**Point defects in crystals that contain tin with their calculated change in volume per atom, maximum atomic spin moment and distance to the site's neighbours**

Below are 9 point defects in crystals that contain tin with their change in volume per atom, maximum atomic spin moment and distance to the site's neighbours. The values come from r2SCAN calculations run in the unnamed plane-wave code.

| crystal | crystal structure | defect | change in volume (%) | max. spin moment of an atom (μB) | mean distance to neighbours (Å) |
|---|---|---|---|---|---|
| Ba2TiSnO6 | Fm-3m | Fe-doped, cell of 40 atoms | -0.32 | 3.37 | 1.98 |
| Cu2ZnSnS4 | I-4 | Co-doped, cell of 32 atoms | -0.58 | 2.30 | 2.29 |
| SrSnO3 | Imma | 2.78% P | 2.52 | 0.48 | 2.39 |
| SnO2 | rutile | 6.25% P | 6.13 | 0.53 | 2.38 |
| MoSnO4 | I4_1md | W-doped, cell of 24 atoms | 0.31 | 1.62 | 1.99 |
| ZnSnP2 | I-42d | W-doped, cell of 32 atoms | -1.11 | 1.05 | 2.37 |
| SnPb3O6 | R-3 | 16.7% In | -1.80 | 0.12 | 2.19 |
| SnS2 | Fd-3m | Mo-doped, cell of 48 atoms | -0.25 | 1.45 | 2.47 |
| Cu2ZnSnSe4 | I-4 | 20% Cr | -1.51 | 2.89 | 2.41 |

No clear trend links the distances to the site's neighbours to the maximum atomic spin moments in these data.